Calculated electron affinity and mean nearest-neighbour distance of films that contain oxygen

The table below lists the electron affinity and mean nearest-neighbour distance of 15 films that contain oxygen, as calculated with PBEsol in VASP.

| crystal | crystal structure | film | electron affinity (eV) | mean nearest-neighbour distance (Å) |
|---|---|---|---|---|
| Mg5ZnO6(010) | Cmmm | 12.7 Å | 2.0 | 2.0978 |
| ZrO2(100) | P4_2/nmc | 8.9 Å | 2.1 | 2.0563 |
| Mg4ZnO5(010) | Immm | 8.4 Å | 2.2 | 2.0964 |
| ScInSO(11-20) | – | 7 Å, O at the surface | 3.2 | 2.1750 |
| BaSrHfTiO6(100) | I-4 | 8.5 Å | 3.2 | 2.0512 |
| HfO2(001) | P2_1/c | 10.3 Å | 3.4 | 2.0042 |
| K2SeCl2O5(010) | – | 11 Å, Se at the surface | 3.6 | 1.8042 |
| NaNbO3(11-20) | R3c | 11.0 Å | 4.0 | 1.9722 |
| KBrO4(001) | I4_1/a | 6.5 Å | 4.2 | 1.8316 |
| Ta2O5(110) | Cmmm | 11.0 Å | 4.2 | 1.9054 |
| NbAlO4(010) | P2_12_12 | 9.9 Å | 4.2 | 1.8605 |
| TiO2(100) | rutile | 4.6 Å | 4.7 | 1.8160 |
| GeO2(001) | Pbcn | 7.2 Å | 5.4 | 1.7900 |
| SnO2(001) | P4_2/mnm | 6.4 Å | 6.1 | 1.9900 |
| HfGeO4(100) | Cmmm | 6.5 Å | 6.5 | 1.8813 |

As a rule, though not without exceptions, the mean nearest-neighbour distance is smaller for those crystals whose electron affinity is larger. An exception to this is found in SnO2(001) and K2SeCl2O5(010). The electron affinity of SnO2(001) is larger (6.1 eV against 3.6 eV), yet its mean nearest-neighbour distance is larger, at 1.9900 Å compared with 1.8042 Å. The largest electron affinity in the table is found for HfGeO4(100), at 6.5 eV, and the smallest electron affinity for Mg5ZnO6(010), at 2.0 eV.